Calculations with r2SCAN+rVV10 in the unnamed code gave the outward shift of the neighbours and gap between filled and empty levels of 6 point defects in crystals that contain tin, which are collected in the table.

\begin{tabular}{lrrrr}
\hline
crystal & crystal structure & defect & mean outward shift of neighbours (Å) & gap between filled and empty levels (eV) \\
\hline
SnPS3 & Pc & S vacancy (site 3 of 6), cell of 39 atoms & -0.2 & 2.08 \\
SnC & P6\_3mc & Sn-on-C antisite (site 1 of 3), cell of 48 atoms & 0.3 & 0.00 \\
Si9GeSn2 & P31m & Si vacancy (next to 1 Ge, 1 Si and 2 Sn), cell of 35 atoms & -0.3 & 0.00 \\
SnPb3Se4 & Pmn2\_1 & Pb-on-Se antisite (site 3 of 3), cell of 32 atoms & 0.1 & 0.00 \\
SiGe2Sn & P-4m2 & Sn-on-Ge antisite, cell of 32 atoms & 0.1 & 0.22 \\
Ge4SnTe4Se & R3m & Sn-on-Ge antisite (site 1 of 4), cell of 30 atoms & 0.1 & 0.62 \\
\hline
\end{tabular}

No clear connection between the outward shift of the neighbours and the gap between filled and empty levels is apparent in these data.